The table below gives the densities of states near the Fermi level of 11 crystals of four elements, calculated with LDA in Quantum ESPRESSO 7.5. The structures used here come from an earlier relaxation with r2SCAN+D3(BJ). The mean atomic mass comes from the formula of each crystal rather than from the calculations.

```
crystal     structure  DOS within 0.2 eV of the Fermi level (states/eV per atom)  mean atomic mass (u)
Ga2CdSiO6       P-6m2                                                      0.066                 37.59
YNbTe2Se2       P-6m2                                                      0.961                 99.16
Ga2CuSiO6       P-6m2                                                      0.209                 32.71
TiMoSe2S2        P3m1                                                      0.286                 60.98
GaAuIN            R3m                                                      0.322                101.90
NbPtTe2Se2         Pm                                                      0.617                116.85
HfWSe2S2         P3m1                                                      0.168                 97.40
ScAuIN            R3m                                                      0.040                 95.71
AlB3P2N2         P3m1                                                      0.165                 18.67
TiSnSe3S           Pm                                                      0.301                 72.59
TiWTe2Se2       P-6m2                                                      0.395                107.47
```

On the whole, the density of states near the Fermi level and the mean atomic mass rise together: a higher density of states near the Fermi level mostly goes with a higher mean atomic mass. For Ga2CuSiO6 and ScAuIN, the relation is reversed. The density of states near the Fermi level of Ga2CuSiO6 is higher (0.209 states/eV per atom against 0.040 states/eV per atom), but its mean atomic mass is lower (32.71 u against 95.71 u). For HfWSe2S2 and AlB3P2N2, the density of states near the Fermi level is almost the same (0.168 states/eV per atom against 0.165 states/eV per atom), whereas the mean atomic mass differs clearly (97.40 u against 18.67 u).